## Table of defect formation energy and maximum shift of a host atom for point defects in crystals that contain chlorine

The following table gives defect formation energy and maximum shift of a host atom for 10 point defects in crystals that contain chlorine, as calculated by MACE at the MACE-MPA-0+D3(BJ) level.

```
crystal,crystal structure,defect,defect formation energy (eV),max. shift of a host atom (Å)
ZrPCl,P3m1,"Cl vacancy, +2.4% biaxial strain in the (0001) plane, cell of 26 atoms",3.7,0.10
LaYCl6,P-6,"O interstitial, cell of 25 atoms",0.3,0.87
Zr2TiSnN4Cl4,Fmm2,"Zr interstitial, cell of 37 atoms",-1.3,0.85
Cd2I3Cl,R-3m,"Cd vacancy (next to 2 Cl and 4 I), cell of 23 atoms",3.0,0.31
LiBiBr2Cl2,Cmmm,"Li vacancy, cell of 23 atoms",3.7,0.14
Nb2Br5Cl3,Cm,"Nb vacancy, cell of 29 atoms",3.6,0.81
LiCl,rock salt,"Li vacancy, cell of 31 atoms",4.4,0.11
NaClO4,Cmcm,"O vacancy (site 2 of 2), cell of 35 atoms",0.6,0.50
Na2CdCl4,Pbam,"Na vacancy, cell of 27 atoms",4.0,0.28
BiCl,C2/m,"Bi vacancy (5-fold site), cell of 23 atoms",-0.9,0.70
```

In most cases, the larger the maximum shift of a host atom, the lower the defect formation energy. The Nb vacancy in Nb2Br5Cl3 departs from the tendency relative to the O vacancy in NaClO4: maximum shift of a host atom 0.81 Å against 0.50 Å, defect formation energy 3.6 eV against 0.6 eV. Its defect formation energy is thus higher although its maximum shift of a host atom is larger. The largest value of defect formation energy belongs to the Li vacancy in LiCl (4.4 eV), the smallest to the Zr interstitial in Zr2TiSnN4Cl4 (−1.3 eV).

The defects are neutral. Their energies refer to atoms exchanged with the pure elements.